**Calculated bulk modulus, formation energy and volume per atom for crystals of space group P-3m1**

The bulk modulus, formation energy and volume per atom of 16 crystals of space group P-3m1, calculated at the PET-OMat-S level with UPET 0.3.1, are listed in the table.

| crystal | bulk modulus (GPa) | formation energy (eV/atom) | volume per atom (Å³) |
|---|---|---|---|
| BaCa2S3 | 50 | -2.09 | 26.55 |
| SnPb2S3 | 54 | -0.51 | 26.34 |
| LaCd2Ge2 | 56 | -0.37 | 25.39 |
| SrTi2Si2 | 57 | -0.20 | 24.03 |
| Mn9Cu3CN2 | 62 | -0.11 | 11.16 |
| AlIn2As3 | 62 | -0.08 | 22.03 |
| Mn4Sn2CN | 131 | -0.05 | 12.57 |
| FeCo3 | 133 | 0.04 | 11.04 |
| LaAl2N3 | 160 | -0.91 | 11.38 |
| VFe2N3 | 173 | -0.21 | 8.39 |
| TiAl2Co3 | 175 | -0.60 | 12.08 |
| Ni3Pd | 188 | 0.10 | 12.13 |
| Ti4Ta2CrAlC4 | 200 | -0.63 | 12.76 |
| V3MoC2 | 216 | -0.43 | 11.36 |
| HfMoN2 | 274 | -0.89 | 11.04 |
| TiMo2N3 | 313 | -0.83 | 9.96 |

The highest bulk modulus is found for TiMo2N3 (313 GPa), the lowest for BaCa2S3 (50 GPa). Crystals with a larger volume per atom tend to show a lower bulk modulus.

One counterexample is found in Ti4Ta2CrAlC4, whose volume per atom is larger than that of Mn9Cu3CN2 (12.76 Å³ against 11.16 Å³) while its bulk modulus is higher (200 GPa against 62 GPa). Although the volumes per atom of Mn9Cu3CN2 and V3MoC2 are almost equal, at 11.16 Å³ and 11.36 Å³, their bulk moduli differ markedly, at 62 GPa and 216 GPa. When the crystals are divided according to whether they contain molybdenum, mean bulk moduli of 268 GPa (for the 3 that do) and 115 GPa (for the others) are obtained.

No conclusion on whether each of these crystals can be made is drawn from these calculations. Some of them exist only as models.